## Minimum direct gaps across crystals of two elements

For 13 crystals of two elements we have calculated the minimum direct gaps with PBE, and the runs were done in PySCF. The results are tabulated below. The geometries used here come from an earlier relaxation with PBEsol. No calculation was needed for the mean atomic mass, which is fixed by the formula.

| crystal | structure | minimum direct gap (eV) | mean atomic mass (u) |
|---|---|---|---|
| BN | zinc blende | 8.83 | 12.41 |
| Y2O3 | P6/mmm | 2.16 | 45.16 |
| RbBr | rock salt | 4.32 | 82.69 |
| RuGe | P2_13 | 0.28 | 86.85 |
| MgS | rock salt | 3.73 | 28.18 |
| SiO2 | rutile | 5.28 | 20.03 |
| AgBr | rock salt | 2.75 | 93.89 |
| BaTe3 | P-42_1m | 0.82 | 130.03 |
| BaO | rock salt | 1.90 | 76.66 |
| ZnSe | wurtzite | 1.36 | 72.18 |
| Al2O3 | Cmc2_1 | 4.31 | 20.39 |
| CaBr2 | Pnnm | 4.61 | 66.63 |
| ZnTe | wurtzite | 1.33 | 96.49 |

- The largest minimum direct gap in the table belongs to BN (8.83 eV), and the smallest to RuGe (0.28 eV).
- Taken across the table, the crystals with the larger minimum direct gap mostly show the lower mean atomic mass.
- Compare RbBr and Y2O3. Although RbBr has the larger minimum direct gap (4.32 eV, with 2.16 eV for Y2O3), its mean atomic mass is higher, at 82.69 u against 45.16 u.
- Another pair that goes against the trend is AgBr and ZnSe. The minimum direct gap of AgBr is larger (2.75 eV vs 1.36 eV), but its mean atomic mass of 93.89 u is higher than the 72.18 u of ZnSe.
- RbBr and Al2O3 have almost the same minimum direct gap (4.32 eV and 4.31 eV), yet their values of mean atomic mass differ clearly: 82.69 u against 20.39 u.